## Crystals that contain arsenic: density and formation energy

Here are 10 crystals that contain arsenic, each with its density and formation energy. The numbers come from calculations with PBEsol, run in the unnamed code.

```
crystal         structure  density (g/cm³)  formation energy (eV/atom)
BeGeAs2               R3m              4.9                     -0.1089
AlGa4SbAsP3            Cm              4.5                     -0.3256
Sc3B5As7P              Pm              4.7                     -0.2353
AlB3AsN3             P3m1              4.2                     -0.8073
ZnSnAsP        I2_12_12_1              5.1                     -0.1653
Ga5AsP4                Cm              4.4                     -0.3870
Ce2BeAs2Te          P-6m2              5.1                     -0.6136
Al5Ga2InAs2P6          P1              3.5                     -0.4456
Ga6SbAs5             P3m1              5.4                     -0.2629
ZrTiCo2As2          P-4m2              7.5                     -0.9026
```

At the top of the density scale sits ZrTiCo2As2, with 7.5 g/cm³. At the bottom sits Al5Ga2InAs2P6, with 3.5 g/cm³. For this set of crystals, the formation energy does not track the density. The 3 crystals that contain aluminium have a mean density of 4.1 g/cm³. The others average 5.3 g/cm³.